## Phosphorus-doped crystals and their calculated gap between filled and empty levels and maximum atomic spin moment

Calculated values of the gap between filled and empty levels and maximum atomic spin moment are reported here for 6 phosphorus-doped crystals. All calculations used PBEsol as implemented in GPAW. All calculations start from geometries previously relaxed with PBE.

```
crystal    crystal structure                     defect  gap between filled and empty levels (eV)  max. spin moment of an atom (μB)
Li3SbTe4               P-43m  P-doped, cell of 32 atoms                                     0.000                              0.21
GaInO3              P6_3/mmc  P-doped, cell of 30 atoms                                     0.000                              0.25
Ba2ZrHfO6             P4/mmm  P-doped, cell of 30 atoms                                     0.086                              0.25
TeO2                P4_32_12  P-doped, cell of 24 atoms                                     0.019                              0.26
SnSiO4                  P2_1  P-doped, cell of 24 atoms                                     1.106                              0.32
SiGeO4                    C2  P-doped, cell of 36 atoms                                     1.204                              0.33
```

A larger maximum atomic spin moment is, for the most part, accompanied by a larger gap between filled and empty levels. P-doped TeO2 and P-doped Ba2ZrHfO6 run against this tendency. The maximum atomic spin moment of P-doped TeO2 is larger (0.26 μB against 0.25 μB), yet its gap between filled and empty levels is smaller (0.019 eV against 0.086 eV).